## The maximum atomic spin moment and density of states near the Fermi level of point defects in crystals that contain manganese

The table lists the maximum atomic spin moment and density of states near the Fermi level of 8 point defects in crystals that contain manganese. All values were calculated with SCAN in VASP. All structures had first been relaxed with PBEsol.

```
crystal,crystal structure,defect,max. spin moment of an atom (μB),DOS within 0.4 eV of the Fermi level (states/eV per atom)
MnS2,Pa-3,"Mn vacancy, cell of 23 atoms",1.471,0.3
Mn3Ge,Cu3Au type,25% Si,2.278,0.8
Mn3Fe4,R-3m,25% Co,2.397,0.9
MnB2,P6/mmm,"O interstitial, cell of 25 atoms",3.042,0.3
MnCo4Ni3,P-4m2,25% Fe,3.442,0.8
MnNi6Pd,P4/mmm,16.7% Zn,3.606,0.8
MnNi2Si,Heusler,"Si vacancy, cell of 31 atoms",3.663,0.6
MnRhAs,P-62m,16.7% Cu,3.764,0.5
```

No clear link between the density of states near the Fermi level and the maximum atomic spin moment can be seen here.